Poisson's ratio, effective electron mass and minimum direct gap for crystals of space group P-3m1

The table lists 12 crystals of space group P-3m1 with their Poisson's ratio, effective electron mass and minimum direct gap, calculated with r2SCAN in the unnamed plane-wave code.

| crystal | Poisson's ratio | electron mass (mₑ) | minimum direct gap (eV) |
|---|---|---|---|
| YIn2N3 | 0.269 | 0.15 | 1.4 |
| ScInCu2O4 | 0.361 | 0.52 | 1.6 |
| Sc5GaN6 | 0.233 | 0.33 | 1.6 |
| Sc5InN6 | 0.214 | 0.39 | 1.7 |
| YGa2N3 | 0.313 | 0.34 | 1.8 |
| Mg3P2 | 0.300 | 0.34 | 2.5 |
| ScAlAg2O4 | 0.361 | 0.51 | 2.8 |
| AlGa2InO6 | 0.330 | 0.27 | 2.9 |
| ScGa2InO6 | 0.310 | 0.32 | 3.0 |
| CsScMo2O8 | 0.234 | 1.16 | 4.1 |
| Ba2SrF6 | 0.314 | 0.51 | 7.3 |
| SrCa2F6 | 0.296 | 0.55 | 7.9 |

Averaged over the 4 crystals that contain nitrogen, the Poisson's ratio is 0.257. Over the remaining crystals it is 0.313. The minimum direct gap is of no clear help in judging the Poisson's ratio for these crystals.